# Crystals that contain iridium: net spin moments per atom

We report the net spin moments per atom of 8 crystals that contain iridium, calculated at the RPBE level with GPAW. Prior to these calculations, the geometries were relaxed using PBE. Mean atomic masses follow directly from the chemical formulae and were not computed.

| crystal | structure | mean atomic mass (u) | net moment per atom (μB) |
|---|---|---|---|
| Co9Rh2Ir | P-62m | 77 | 1.43 |
| Co9RhIr2 | P-62m | 85 | 1.39 |
| Co3Ir | P-6m2 | 92 | 1.35 |
| Co3Ir | Pmm2 | 92 | 1.28 |
| Co2RhIr | Pmm2 | 103 | 0.97 |
| CoRh2Ir | Pmm2 | 114 | 0.70 |
| CoIrMo6 | Pm-3 | 103 | 0.24 |
| Fe2PdIr | P4/mmm | 103 | 0.00 |

A higher mean atomic mass mostly goes with a smaller net spin moment per atom, though not in every case. This does not hold for CoRh2Ir and Fe2PdIr: CoRh2Ir has the higher mean atomic mass (114 u against 103 u), but its net spin moment per atom is larger (0.70 μB against 0.00 μB). The largest net spin moment per atom in the table belongs to Co9Rh2Ir (1.43 μB), the smallest to Fe2PdIr (0.00 μB).